The data cover 6 films with (110) faces that contain oxygen. Their ionisation energy, mean nearest-neighbour distance and minimum direct gap were computed in VASP at the PBEsol level.

| crystal | crystal structure | film | ionisation energy (eV) | mean nearest-neighbour distance (Å) | minimum direct gap (eV) |
|---|---|---|---|---|---|
| Sc2Si2O7(110) | C2/m | 10.2 Å | 7.24 | 1.7121 | 4.29 |
| MgO(110) | rock salt | 10.4 Å | 4.67 | 2.0508 | 2.09 |
| Mg3Zn2O5(110) | I4/mmm | 8.5 Å | 4.76 | 2.1009 | 2.12 |
| Mg2ZnSnO4(110) | I4mm | 8.7 Å | 4.97 | 2.0027 | 2.00 |
| Ta2O5(110) | Cmmm | 7.4 Å | 6.66 | 1.8876 | 3.43 |
| GaAgO2(110) | I-42d | 7.2 Å | 6.13 | 1.9006 | 0.88 |

Crystals with a higher ionisation energy mostly have a smaller mean nearest-neighbour distance. This is a tendency, and exceptions occur. Mg3Zn2O5(110) and MgO(110) form an exception. The ionisation energy of Mg3Zn2O5(110) is 4.76 eV, against 4.67 eV for MgO(110). The mean nearest-neighbour distance of Mg3Zn2O5(110) is 2.1009 Å, which is larger than the 2.0508 Å of MgO(110). Mg3Zn2O5(110) has the largest mean nearest-neighbour distance, with 2.1009 Å. Sc2Si2O7(110) has the smallest, with 1.7121 Å.